**Calculated minimum direct gaps for crystals of four elements**

The minimum direct gaps given here for 12 crystals of four elements are results of r2SCANh calculations carried out with VASP. The crystal structures were relaxed with PBEsol before these calculations. The mean atomic mass column follows directly from the formula, not from the calculations.

```
crystal                 minimum direct gap (eV)  mean atomic mass (u)
Li2VCuS4 (P-42m)                           2.49                 32.08
ScZnInO4 (R3m)                             3.20                 41.31
BaSrTi2O6 (Imm2)                           3.24                 41.67
BaSrTi2O6 (R3m)                            3.35                 41.67
AlGa2InS6 (R3)                             2.27                 47.36
Zn2GaCuS4 (I-42m)                          2.55                 49.03
MgZnAsI (P3m1)                             1.41                 72.88
AlGa2SbAs2 (Imm2)                          1.34                 73.01
Mg2Hg2SeS3 (P3m1)                          1.06                 78.12
Cs2TiCu2Se4 (P4_2/mcm)                     2.50                 84.07
MgZnSbI (P3m1)                             0.56                 84.59
GaCuHg2Te4 (I-4)                           0.58                130.61
```

The minimum direct gap mostly decreases as the mean atomic mass increases. An exception is Cs2TiCu2Se4: its mean atomic mass is higher than that of MgZnAsI (84.07 u against 72.88 u), yet its minimum direct gap is larger (2.50 eV against 1.41 eV).